# The mean nearest-neighbour distance, minimum direct gap and ionisation energy of films with (010) faces

The 10 films with (010) faces in the table below were calculated with PBEsol in Quantum ESPRESSO 7.5, and for each we give the mean nearest-neighbour distance, minimum direct gap and ionisation energy.

```
crystal          crystal structure                    film  mean nearest-neighbour distance (Å)  minimum direct gap (eV)  ionisation energy (eV)
Li5AlO4(010)                  Pmmn                  12.8 Å                                 1.83                    3.346                     4.9
AlGa2B3N6(010)                  Cm                   4.3 Å                                 1.58                    0.606                     5.0
Sc5GaN6(010)                  C2/m                  14.1 Å                                 2.13                    0.592                     3.5
Zn3CdO4(010)                    Cm                   6.6 Å                                 1.93                    1.143                     6.0
Cd3Te2Se(010)                 Imm2                   6.7 Å                                 2.68                    1.468                     5.4
Al2BAs2P(010)                    –  11 Å, P at the surface                                 2.17                    0.747                     4.7
Al3In2As4P(010)               Imm2                   4.1 Å                                 2.42                    1.632                     5.3
ZnCdO2(010)                     Cm                   5.1 Å                                 1.96                    1.096                     5.9
SiO2(010)                   Pna2_1                  14.1 Å                                 1.60                    3.835                     8.0
Al2GaN3(010)                  Imm2                  18.7 Å                                 1.88                    2.577                     5.7
```

We find no clear relation between the ionisation energy and the mean nearest-neighbour distance in this table. Looking at the mean nearest-neighbour distance, the largest value belongs to Cd3Te2Se(010) (2.68 Å) and the smallest to AlGa2B3N6(010) (1.58 Å).